9 point defects in crystals that contain titanium, maximum atomic spin moment and gap between filled and empty levels. All values calculated with PBEsol in the unnamed code.

| crystal | crystal structure | defect | max. spin moment of an atom (μB) | gap between filled and empty levels (eV) |
|---|---|---|---|---|
| SrTiO3 | I4/mcm | Co-doped, cell of 40 atoms | 0.71 | 0.00 |
| TiO2 | P6_222 | Yb-doped, cell of 27 atoms | 0.94 | 0.00 |
| Ti2FeCuO6 | R3 | Cu vacancy, cell of 39 atoms | 3.64 | 0.00 |
| TiNiBi2S6 | R3 | Ge-doped, cell of 40 atoms | 1.08 | 0.00 |
| BaSrTi2O6 | R3m | Fe-doped, cell of 40 atoms | 2.94 | 0.00 |
| ZrHfTi2O8 | Cmm2 | 25% V | 0.74 | 0.03 |
| NaTi2BiO6 | R3 | Bi vacancy, cell of 39 atoms | 0.17 | 0.08 |
| TiSi2O6 | C2 | Er-doped, cell of 36 atoms | 3.06 | 0.43 |
| PbTiO3 | P4mm | Mn-doped, cell of 40 atoms | 2.33 | 1.30 |

The Cu vacancy in Ti2FeCuO6 has the largest maximum atomic spin moment in the table (3.64 μB), the Bi vacancy in NaTi2BiO6 the smallest (0.17 μB). Maximum atomic spin moment and gap between filled and empty levels show no clear relation in this table.